For 9 sheets that contain arsenic I computed the layer spacing and mean nearest-neighbour distance using LDA as implemented in CP2K 2026.2. The values are collected below.

```
crystal                   form  layer spacing (Å)  mean nearest-neighbour distance (Å)
As2Te2S               2 layers              9.438                               2.7256
Cd2AsI                2 layers              7.481                               2.6477
ZrAsBr    parallel, As over Br              6.671                               2.6534
GaB3AsN3              2 layers              6.648                               1.5551
CoNiAsI               2 layers              6.459                               2.3020
MoAsBr                4 layers              6.430                               2.5461
MoAsF                 2 layers              5.917                               2.2799
GeAsSe                2 layers              5.690                               2.3743
BAs                   4 layers              3.664                               1.9262
```

As2Te2S has the largest mean nearest-neighbour distance in the table, 2.7256 Å, and GaB3AsN3 the smallest, 1.5551 Å. As a rule, a larger layer spacing goes with a larger mean nearest-neighbour distance in this table. Compare GaB3AsN3 with GeAsSe: the first has the larger layer spacing (6.648 Å against 5.690 Å) and still the smaller mean nearest-neighbour distance (1.5551 Å against 2.3743 Å).